BEEF-vdW calculations in VASP gave the mean nearest-neighbour distance and density listed here for 10 crystals that contain tantalum. The mean atomic mass follows directly from the formula.

```
crystal	mean nearest-neighbour distance (Å)	mean atomic mass (u)	density (g/cm³)
TaN (NiAs type)	2.22	97.48	14.990
Ta4Nb (I4/m)	2.86	163.34	14.786
ZrTa8Nb (P-1)	2.86	163.17	14.440
TaPt2Mo5 (P-4m2)	2.58	131.36	13.520
TaCuRu2 (Heusler)	2.67	111.66	12.677
TiTaRu2 (Heusler)	2.71	107.74	11.615
ZrTa3Si2 (Fmm2)	2.64	115.04	11.307
HfTaVN3 (P-6)	2.11	75.40	11.190
Ta3VO10 (P1)	1.85	53.84	7.422
TaSiGe2 (P-4m2)	2.48	88.57	6.079
```

In most pairs of crystals, the one with the larger mean nearest-neighbour distance also has the higher mean atomic mass. TiTaRu2 goes against this: its mean nearest-neighbour distance is larger than that of TaPt2Mo5 (2.71 Å against 2.58 Å), yet its mean atomic mass is lower (107.74 u against 131.36 u).